# Crystals that contain mercury: density, mean nearest-neighbour distance and formation energy

Calculated values of density, mean nearest-neighbour distance and formation energy for 14 crystals that contain mercury follow. Method: PBEsol, program: GPAW. The mean atomic mass is derived from the composition alone, not from the calculations.

| crystal | density (g/cm³) | mean atomic mass (u) | mean nearest-neighbour distance (Å) | formation energy (eV/atom) |
|---|---|---|---|---|
| Hg3Ge3B2C2 (P-6m2) | 8.9 | 86.53 | 2.193 | 0.99 |
| Ag2HgSn (F-43m) | 11.0 | 133.76 | 2.973 | 0.10 |
| AuHgPbP2 (Cm) | 10.1 | 133.34 | 2.500 | −0.03 |
| Hg4TeSeS2 (P3m1) | 7.8 | 134.13 | 2.597 | −0.18 |
| HgPb2S3 (P3m1) | 6.4 | 118.53 | 2.672 | −0.28 |
| NaScInHg (P4/nmm) | 7.2 | 95.84 | 3.029 | −0.29 |
| Fe2HgS4 (spinel) | 6.2 | 62.93 | 2.301 | −0.38 |
| Ga2HgSe4 (I-4) | 6.1 | 93.70 | 2.466 | −0.50 |
| MgHgTeSe (P4/mmm) | 7.3 | 107.87 | 2.877 | −0.54 |
| LaHg (CsCl type) | 9.9 | 169.75 | 3.334 | −0.54 |
| MgHgTeSe (P3m1) | 5.8 | 107.87 | 2.650 | −0.55 |
| Mg2Hg4Se3S3 (P3m1) | 6.2 | 98.67 | 2.547 | −0.56 |
| CaZnHgTe3 (P3m1) | 5.5 | 114.81 | 2.758 | −0.57 |
| Mg5HgS6 (P3m1) | 3.1 | 42.87 | 2.458 | −1.23 |

As a rule, the entries with higher densities also show higher formation energies. Counterexample: LaHg, density 9.9 g/cm³, formation energy −0.54 eV/atom, against HgPb2S3, density 6.4 g/cm³, formation energy −0.28 eV/atom. The density is higher for LaHg, the formation energy lower. MgHgTeSe (P4/mmm) is another exception. Its density is higher than that of Fe2HgS4 (7.3 g/cm³ against 6.2 g/cm³), yet its formation energy is lower than that of Fe2HgS4 (−0.54 eV/atom against −0.38 eV/atom). The 4 crystals that contain magnesium have a mean density of 5.6 g/cm³, the others one of 7.9 g/cm³. Of all entries, Ag2HgSn reaches the highest density (11.0 g/cm³), while Mg5HgS6 has the lowest (3.1 g/cm³).